### Computed values of degree of spin polarisation near the Fermi level and volume per atom for crystals that contain ruthenium

For 7 crystals that contain ruthenium, the degree of spin polarisation near the Fermi level and volume per atom were calculated with PBE in CP2K, and the results are collected in the following table.

| crystal | structure | degree of spin polarisation (%) | volume per atom (Å³) |
|---|---|---|---|
| Sr2HfRuO6 | I4/m | 99.1 | 13.2 |
| AlRuBi2O6 | R3 | 96.0 | 12.2 |
| La2AlRuO6 | R-3 | 93.8 | 12.0 |
| SrRu2PbO6 | Imm2 | 37.9 | 12.7 |
| Ru2ReSi | Heusler | 36.4 | 14.0 |
| HgRu3C | Pm-3m | 30.6 | 14.0 |
| RuRe | CsCl type | 7.3 | 14.7 |

- Among the crystals listed, RuRe has the largest volume per atom, at 14.7 Å³, whereas the smallest volume per atom, 12.0 Å³, belongs to La2AlRuO6.
- The degree of spin polarisation near the Fermi level tends to be lower where the volume per atom is larger.
- Comparison of Sr2HfRuO6 with La2AlRuO6 shows a departure from this pattern. The volume per atom of Sr2HfRuO6 is larger (13.2 Å³ compared with 12.0 Å³), whereas its degree of spin polarisation near the Fermi level is higher (99.1 % compared with 93.8 %).
- A mean volume per atom of 12.5 Å³ is obtained for the 4 crystals that contain oxygen, as compared with 14.2 Å³ for the others.

Not all of the crystals considered here are necessarily accessible in practice. Calculations of this kind do not decide that question, and some of the crystals exist only on paper.